## Calculated density, formation energy and volume per atom of crystals that contain aluminium

The following entries cover 9 crystals that contain aluminium. Their density, formation energy and volume per atom are calculated values, obtained with PET-OMat-S+D3(BJ) in UPET. Unlike the other columns, the mean atomic mass comes from the formula rather than from the calculations.

| crystal | structure | density (g/cm³) | formation energy (eV/atom) | mean atomic mass (u) | volume per atom (Å³) |
|---|---|---|---|---|---|
| Al3GaAg4Te4Se4 | C2 | 5.386 | -0.3740 | 88 | 27.14 |
| Al3SbAsP | Cm | 3.595 | -0.3151 | 51 | 23.76 |
| AlGaIn2AsP3 | Amm2 | 4.384 | -0.2940 | 62 | 23.40 |
| Al2GaSbP2 | P3m1 | 3.714 | -0.2876 | 51 | 22.90 |
| Al2InBP4 | Pm | 3.344 | -0.2785 | 38 | 18.84 |
| Al2Ga2BP5 | R3m | 3.234 | -0.3216 | 36 | 18.44 |
| AlB3P4 | P-6m2 | 2.096 | 0.4713 | 23 | 18.16 |
| Sc3AlN4 | R-3m | 4.319 | -1.9072 | 27 | 10.47 |
| ScAl2Ga2N5 | P-1 | 5.460 | -1.0235 | 31 | 9.38 |

The density and the formation energy broadly move in opposite directions: where the former is higher, the latter is usually lower. One exception is Al2GaSbP2: its density of 3.714 g/cm³ is higher than the 3.234 g/cm³ of Al2Ga2BP5, but its formation energy, -0.2876 eV/atom, is higher than that of Al2Ga2BP5, -0.3216 eV/atom. Although the density of AlGaIn2AsP3 (4.384 g/cm³) is close to that of Sc3AlN4 (4.319 g/cm³), the formation energy is -0.2940 eV/atom for the one and -1.9072 eV/atom for the other.